### Minimum direct gap and effective electron mass for a set of crystals that contain gallium

The table lists the minimum direct gap and effective electron mass of 11 crystals that contain gallium, calculated with MS2 in VASP 6.6.1. The structures had been relaxed beforehand with a different method, PBEsol.

\begin{tabular}{lrrr}
\hline
crystal & structure & minimum direct gap (eV) & electron mass (mₑ) \\
\hline
Ga3InP4 & R3m & 1.52 & 0.162 \\
Al7GaSb4As4 & Cm & 0.81 & 0.170 \\
ZnGa4CdO8 & F-43m & 2.17 & 0.214 \\
Ga2O3 & C2/m & 2.51 & 0.230 \\
LiGaTeS & R3m & 1.91 & 0.281 \\
Y2Sc2GaN5 & R3m & 1.46 & 0.303 \\
AlGa2BN4 & Pm & 2.74 & 0.329 \\
ScAlGa2O6 & R3 & 4.39 & 0.351 \\
YGaN2 & I4\_1/amd & 1.87 & 0.414 \\
LaGa2BiO6 & P-3m1 & 2.84 & 0.531 \\
Sc2AlGaO6 & R3 & 5.02 & 2.496 \\
\hline
\end{tabular}

Sc2AlGaO6 has the largest effective electron mass in the table, 2.496 mₑ. Ga3InP4 has the smallest effective electron mass, 0.162 mₑ. Crystals with a larger minimum direct gap mostly have a larger effective electron mass. ZnGa4CdO8 and Y2Sc2GaN5 go against it. Although the minimum direct gap of ZnGa4CdO8 (2.17 eV) is larger than that of Y2Sc2GaN5 (1.46 eV), its effective electron mass (0.214 mₑ) is smaller than the 0.303 mₑ of Y2Sc2GaN5.